### Calculated mean nearest-neighbour distance, formation energy and density, crystals of space group P4/mmm

The table lists the mean nearest-neighbour distance, formation energy and density of 10 crystals of space group P4/mmm. All values were calculated with MS2 in GPAW.

<table>
<tr><th>crystal</th><th>mean nearest-neighbour distance (Å)</th><th>formation energy (eV/atom)</th><th>density (g/cm³)</th></tr>
<tr><td>GaHF2</td><td>1.8117</td><td>-1.5525</td><td>3.6</td></tr>
<tr><td>InHF2</td><td>1.9757</td><td>-1.5239</td><td>3.9</td></tr>
<tr><td>SbHF2</td><td>2.1141</td><td>-1.1661</td><td>3.4</td></tr>
<tr><td>YHF2</td><td>2.1505</td><td>-2.8217</td><td>2.7</td></tr>
<tr><td>FeNi</td><td>2.4963</td><td>-0.0821</td><td>8.6</td></tr>
<tr><td>TaCu2Ru</td><td>2.5987</td><td>-0.0395</td><td>12.7</td></tr>
<tr><td>MgZnSe2</td><td>2.6868</td><td>-0.8536</td><td>5.3</td></tr>
<tr><td>TaRh</td><td>2.7760</td><td>-0.4766</td><td>15.3</td></tr>
<tr><td>TaIr</td><td>2.7809</td><td>-0.5845</td><td>19.9</td></tr>
<tr><td>Pb2SeS</td><td>3.0161</td><td>-0.5166</td><td>7.9</td></tr>
</table>

TaCu2Ru came out with the highest formation energy (-0.0395 eV/atom), while YHF2 had the lowest (-2.8217 eV/atom). In most pairs of crystals, the one with the higher density also had the higher formation energy. Not every pair followed it. TaIr had a higher density than FeNi (19.9 g/cm³ against 8.6 g/cm³), but a formation energy of -0.5845 eV/atom, which was lower than the -0.0821 eV/atom of FeNi. The 4 crystals that contain fluorine had a mean formation energy of -1.7660 eV/atom, the others one of -0.4255 eV/atom.